Listed below are the densities of states near the Fermi level of 10 crystals of space group R-3m, as calculated with LDA (VWN) in FLEUR. The geometries come from an earlier relaxation with PBE+D3(BJ). The mean atomic mass is not a result of the calculations. It follows directly from the chemical formula.

<table>
<tr><th>crystal</th><th>DOS within 0.2 eV of the Fermi level (states/eV per atom)</th><th>mean atomic mass (u)</th></tr>
<tr><td>Ce2TeI2</td><td>3.39</td><td>132.3</td></tr>
<tr><td>YCl</td><td>1.57</td><td>62.2</td></tr>
<tr><td>NiTe</td><td>0.65</td><td>93.1</td></tr>
<tr><td>La2TeI2</td><td>0.51</td><td>131.8</td></tr>
<tr><td>Bi3Se4</td><td>0.39</td><td>134.7</td></tr>
<tr><td>Ca2N</td><td>0.32</td><td>31.4</td></tr>
<tr><td>In2Te3</td><td>0.30</td><td>122.5</td></tr>
<tr><td>Al2Bi2Te3</td><td>0.28</td><td>122.1</td></tr>
<tr><td>In3Te4</td><td>0.25</td><td>122.1</td></tr>
<tr><td>Sc2Te2Se</td><td>0.13</td><td>84.8</td></tr>
</table>

Knowing the density of states near the Fermi level of a crystal here says little about its mean atomic mass. The highest density of states near the Fermi level in the table belongs to Ce2TeI2, at 3.39 states/eV per atom, and the lowest to Sc2Te2Se, at 0.13 states/eV per atom.